## Crystals that contain tin, calculated minimum direct gap and effective hole mass

For 7 crystals that contain tin, we calculated the minimum direct gap and effective hole mass with r2SCAN, using VASP 6.6.1. The results are collected in the table below.

```
crystal	minimum direct gap (eV)	hole mass (mₑ)
Sn3As4 (P-43m)	0.85	0.4
Tl2SnPbF6 (P4/mmm)	0.98	0.3
Hf3SnPb2O9 (P-3m1)	2.59	0.5
Hf2GeSnO8 (Cmmm)	2.65	1.7
Si4SnC5 (R3m)	2.90	0.6
NaYSn2O6 (P4/mmm)	3.27	1.6
Si2GeSnO8 (Immm)	3.34	1.3
```

The minimum direct gap ranges from 0.85 eV for Sn3As4 to 3.34 eV for Si2GeSnO8. As a rule, the effective hole mass tends to be larger where the minimum direct gap is larger. Against the tendency, the effective hole mass of Si2GeSnO8 is smaller than that of Hf2GeSnO8 (1.3 mₑ against 1.7 mₑ), even though Si2GeSnO8 has the larger minimum direct gap (3.34 eV against 2.65 eV). If we take only the 4 crystals that contain oxygen, the mean minimum direct gap is 2.96 eV, compared with 1.58 eV for the remaining ones.